For 16 point defects in crystals that contain germanium we calculated the gap between filled and empty levels and maximum atomic spin moment with HSE06@PBE, using GPAW 26.7.0, and the results are collected in the table below. The geometries used here come from earlier relaxations with PBEsol.

```
crystal,crystal structure,defect,gap between filled and empty levels (eV),max. spin moment of an atom (μB)
SiGeSnN4,Pm,6.25% C,2.2,0.239
Li4GeO4,Cmcm,"Sb-doped, cell of 36 atoms",1.4,0.160
Si7Ge5N16,P1,"Sb-doped, cell of 28 atoms",1.0,0.192
SiGe2Sn3N8,Pm,6.25% C,1.6,0.224
Zn2GeO4,I-42d,"Ge vacancy, cell of 27 atoms",1.9,0.461
SiGe2SnO8,C2,"Ga-doped, cell of 24 atoms",1.4,0.263
Zr3Ge3N8,R3,"Ge vacancy, cell of 27 atoms",0.8,0.180
SiGeN2O,P2_1,25% F,1.6,0.216
GeSeS,Cc,8.33% Sb,1.0,0.234
Ga2In2GeO8,Cm,"Hg-doped, cell of 26 atoms",1.4,0.203
CaLi2GeSO3,Cm,"Sb-doped, cell of 32 atoms",1.1,0.174
Hf5GeN8,Pm,12.5% C,2.0,0.233
HfSiGe2O8,Cmmm,12.5% N,1.8,0.273
SiGeS4,I-4,"Cl-doped, cell of 30 atoms",1.1,0.167
SiGeO4,P2_1,"Ge vacancy, cell of 23 atoms",2.5,0.581
GeSnO4,Cmmm,"F interstitial, cell of 25 atoms",3.0,0.425
```

As a rule, though not in every case, the crystals with a larger maximum atomic spin moment are also those with a larger gap between filled and empty levels. A counterexample is GeSeS with 8.33% Sb, whose maximum atomic spin moment (0.234 μB) is larger than that of Sb-doped Li4GeO4 (0.160 μB) but whose gap between filled and empty levels (1.0 eV) is smaller than the value for Sb-doped Li4GeO4 (1.4 eV). The comparison of Ga-doped SiGe2SnO8 and Hf5GeN8 with 12.5% C does not fit the tendency either, since Ga-doped SiGe2SnO8 has the larger maximum atomic spin moment, 0.263 μB against 0.233 μB, while its gap between filled and empty levels is smaller, 1.4 eV against 2.0 eV for Hf5GeN8 with 12.5% C. The maximum atomic spin moment is largest for the Ge vacancy in SiGeO4 (0.581 μB) and smallest for Sb-doped Li4GeO4 (0.160 μB).